The band gap, density and mean nearest-neighbour distance in this table came from AM05 calculations run in VASP, one for each of the 13 crystals of space group I-4.

```
crystal     band gap (eV)  density (g/cm³)  mean nearest-neighbour distance (Å)
Hf2SiGeO8            4.39             8.13                                1.795
CaZrTiPbO6           2.53             6.39                                2.088
ZnCu2GeTe4           0.00             6.00                                2.565
Zr2TiGeO8            3.18             5.67                                1.867
InCuGeSe4            0.71             5.28                                2.425
YV2InO8              1.96             5.27                                1.827
Al2GaInN4            2.12             5.19                                1.934
ZnAgSbO4             0.24             5.15                                1.973
YV2GaO8              1.81             4.99                                1.807
YV2AlO8              2.02             4.56                                1.803
YScV2O8              2.39             4.55                                1.822
AlGaAg2S4            1.47             4.36                                2.332
BPO4                 7.45             2.68                                1.478
```

Crystals whose mean nearest-neighbour distance was larger usually had a band gap that was smaller, with some exceptions. Take CaZrTiPbO6 and YV2GaO8. CaZrTiPbO6 had a larger mean nearest-neighbour distance (2.088 Å vs. 1.807 Å) but a larger band gap (2.53 eV vs. 1.81 eV), which went against the trend. For mean nearest-neighbour distance, the range ran from 1.478 Å for BPO4 up to 2.565 Å for ZnCu2GeTe4.